The values in the table are computed ones: the change in volume per atom and density of states near the Fermi level of 14 point defects in crystals that contain yttrium, from PBE runs in VASP 6.6.1.

| crystal | crystal structure | defect | change in volume (%) | DOS within 0.4 eV of the Fermi level (states/eV per atom) |
|---|---|---|---|---|
| YSc2N3 | P-3m1 | O-doped, cell of 36 atoms | -0.245 | 0.1 |
| LuYBiAs | R3m | 25% S | -4.174 | 0.2 |
| YB2 | P6/mmm | Cl-doped, −1% biaxial strain in the (0001) plane, cell of 24 atoms | 1.938 | 0.3 |
| YCuAs2 | P4/nmm | Si-doped, cell of 32 atoms | -0.261 | 0.3 |
| YNi2B2C | I4/mmm | 25% Mn | 1.478 | 0.4 |
| BaYCu2O5 | P4/mmm | Li-doped, cell of 36 atoms | -0.276 | 0.4 |
| YNi2Si2 | I4/mmm | Al-doped, cell of 25 atoms | 1.353 | 0.5 |
| Y3Pd4 | R-3 | 6.25% Au | 0.560 | 0.5 |
| LaYAl4 | F-43m | Zr-doped, cell of 24 atoms | -2.988 | 0.5 |
| NaYBi | I4/mmm | 10% Mg | 0.023 | 0.6 |
| Y5Ir3 | P4/ncc | Zr-doped, cell of 32 atoms | -0.745 | 0.7 |
| YNi2 | cubic Laves | Co-doped, cell of 24 atoms | -0.250 | 0.8 |
| YMg | CsCl type | La-doped, cell of 32 atoms | 0.688 | 1.0 |
| ErYFe4 | F-43m | Lu-doped, cell of 24 atoms | -0.391 | 1.5 |

The density of states near the Fermi level does not follow the change in volume per atom in any clear way across these crystals. The change in volume per atom spans the range from -4.174 % for LuYBiAs with 25% S to 1.938 % for Cl-doped YB2.